Computed elastic constant C11, longitudinal speed of sound and mean nearest-neighbour distance: crystals that contain oxygen

In the table, 13 crystals that contain oxygen are given with their elastic constant C11, longitudinal speed of sound and mean nearest-neighbour distance, which were obtained from MACE-MPA-0+D3(BJ) calculations in MACE 0.3.16.

```json
[
  {"crystal": "ScAlO3 (R32)", "C11 (GPa)": 363.77, "longitudinal speed of sound (km/s)": 9.2, "mean nearest-neighbour distance (Å)": 1.958},
  {"crystal": "BaSrHf2O6 (Fm-3m)", "C11 (GPa)": 332.88, "longitudinal speed of sound (km/s)": 6.2, "mean nearest-neighbour distance (Å)": 2.248},
  {"crystal": "Li2SnTeO6 (R3)", "C11 (GPa)": 236.17, "longitudinal speed of sound (km/s)": 6.7, "mean nearest-neighbour distance (Å)": 1.959},
  {"crystal": "Al4As3PO16 (I-4)", "C11 (GPa)": 36.94, "longitudinal speed of sound (km/s)": 4.1, "mean nearest-neighbour distance (Å)": 1.679},
  {"crystal": "SrZrO3 (P4/mbm)", "C11 (GPa)": 230.99, "longitudinal speed of sound (km/s)": 7.1, "mean nearest-neighbour distance (Å)": 2.211},
  {"crystal": "YScO3 (R32)", "C11 (GPa)": 284.03, "longitudinal speed of sound (km/s)": 7.4, "mean nearest-neighbour distance (Å)": 2.156},
  {"crystal": "Ba2BiSbO6 (Fm-3m)", "C11 (GPa)": 252.33, "longitudinal speed of sound (km/s)": 5.4, "mean nearest-neighbour distance (Å)": 2.251},
  {"crystal": "Y2GaInO6 (P-6m2)", "C11 (GPa)": 227.02, "longitudinal speed of sound (km/s)": 6.6, "mean nearest-neighbour distance (Å)": 2.071},
  {"crystal": "La2TiBiO6 (R3)", "C11 (GPa)": 173.22, "longitudinal speed of sound (km/s)": 4.4, "mean nearest-neighbour distance (Å)": 2.111},
  {"crystal": "BaCaTi2O6 (P4mm)", "C11 (GPa)": 318.27, "longitudinal speed of sound (km/s)": 6.3, "mean nearest-neighbour distance (Å)": 2.048},
  {"crystal": "Sr4Sb2O (I4/mmm)", "C11 (GPa)": 91.22, "longitudinal speed of sound (km/s)": 4.1, "mean nearest-neighbour distance (Å)": 2.823},
  {"crystal": "SnCO4 (I-4)", "C11 (GPa)": 80.56, "longitudinal speed of sound (km/s)": 3.6, "mean nearest-neighbour distance (Å)": 1.503},
  {"crystal": "SrTi2B2O7 (R32)", "C11 (GPa)": 92.80, "longitudinal speed of sound (km/s)": 5.8, "mean nearest-neighbour distance (Å)": 1.582}
]
```

Among the listed crystals, the elastic constant C11 is highest for ScAlO3, at 363.77 GPa, and lowest for Al4As3PO16, at 36.94 GPa. Crystals with a higher elastic constant C11 tend to have a higher longitudinal speed of sound as well. This does not hold for every pair. BaSrHf2O6 has a higher elastic constant C11 than SrZrO3 (332.88 GPa against 230.99 GPa), but a lower longitudinal speed of sound (6.2 km/s against 7.1 km/s). Averaged over the 3 crystals that contain barium, the elastic constant C11 is 301.16 GPa. For the remaining crystals, the average is 181.67 GPa.